Record of density, mean nearest-neighbour distance and minimum direct gap for crystals of space group P-4m2

This entry records the density, mean nearest-neighbour distance and minimum direct gap of 8 crystals of space group P-4m2. The values came from PBEsol calculations run in VASP. Mean atomic mass was not a result of the runs. It was worked out from each formula.

| crystal | density (g/cm³) | mean nearest-neighbour distance (Å) | minimum direct gap (eV) | mean atomic mass (u) |
|---|---|---|---|---|
| CdPbSe2 | 5.952 | 2.73 | 1.057 | 119 |
| ZrHf2GeO8 | 8.380 | 2.00 | 1.176 | 54 |
| Hf4Si2GeSnO16 | 7.340 | 1.80 | 3.677 | 51 |
| Al4AsP3 | 2.718 | 2.38 | 1.357 | 34 |
| CaZnO2 | 4.396 | 2.07 | 1.850 | 34 |
| ScZnAlC2 | 4.057 | 2.20 | 0.525 | 32 |
| ZrSiO4 | 5.066 | 1.89 | 2.217 | 31 |
| ZrSi3O8 | 2.099 | 1.65 | 4.791 | 25 |

ZrSi3O8 came out with the largest minimum direct gap (4.791 eV), while ScZnAlC2 had the smallest minimum direct gap (0.525 eV). In most cases, a crystal with a larger minimum direct gap showed a smaller mean nearest-neighbour distance. Against this tendency, the mean nearest-neighbour distance of CdPbSe2 (2.73 Å) was larger than that of ScZnAlC2 (2.20 Å), even though CdPbSe2 had the larger minimum direct gap (1.057 eV against 0.525 eV). Mean minimum direct gap: 3.562 eV for the 3 crystals that contain silicon, 1.193 eV for the others.